## The formation energy, electronic permittivity and mean nearest-neighbour distance of crystals that contain lithium

Listed below are 9 crystals that contain lithium together with their formation energy, electronic permittivity and mean nearest-neighbour distance, as calculated with PBE using VASP 6.6.1. The column with the mean atomic mass is derived from the formula and not from any calculation.

<table>
<tr><th>crystal</th><th>formation energy (eV/atom)</th><th>mean atomic mass (u)</th><th>electronic relative permittivity</th><th>mean nearest-neighbour distance (Å)</th></tr>
<tr><td>NaLi3C2O6 (C2/m)</td><td>−1.7866</td><td>13.65</td><td>2.3</td><td>1.56</td></tr>
<tr><td>Na3LiC4 (Pmm2)</td><td>0.1374</td><td>15.49</td><td>2.7</td><td>1.89</td></tr>
<tr><td>LiAgI2O6 (P3)</td><td>−0.6341</td><td>46.46</td><td>3.9</td><td>1.92</td></tr>
<tr><td>Li8SeS3 (Pm-3m)</td><td>−1.3289</td><td>19.22</td><td>4.0</td><td>2.49</td></tr>
<tr><td>LiNbO3 (P4mm)</td><td>−2.5575</td><td>29.57</td><td>4.6</td><td>1.93</td></tr>
<tr><td>Li2TaPO6 (R-3)</td><td>−2.3189</td><td>32.18</td><td>4.7</td><td>1.80</td></tr>
<tr><td>LiCuO (Cmme)</td><td>−1.0890</td><td>28.83</td><td>5.2</td><td>1.84</td></tr>
<tr><td>SrLi3ScTe4 (P-43m)</td><td>−0.9902</td><td>73.76</td><td>5.4</td><td>2.89</td></tr>
<tr><td>LiBeSb (P6_3/mmc)</td><td>−0.1732</td><td>45.90</td><td>14.7</td><td>2.62</td></tr>
</table>

The electronic permittivity ranges from 2.3 for NaLi3C2O6 to 14.7 for LiBeSb. A crystal with a higher mean atomic mass usually also has a higher electronic permittivity, with some exceptions.

One counterexample is LiAgI2O6, whose mean atomic mass of 46.46 u is higher than that of LiCuO (28.83 u). Its electronic permittivity of 3.9 is nevertheless lower than the 5.2 found for LiCuO. With a mean atomic mass of 46.46 u for LiAgI2O6 and 45.90 u for LiBeSb, the two crystals are almost equal in this respect. Their electronic permittivity, however, is 3.9 and 14.7.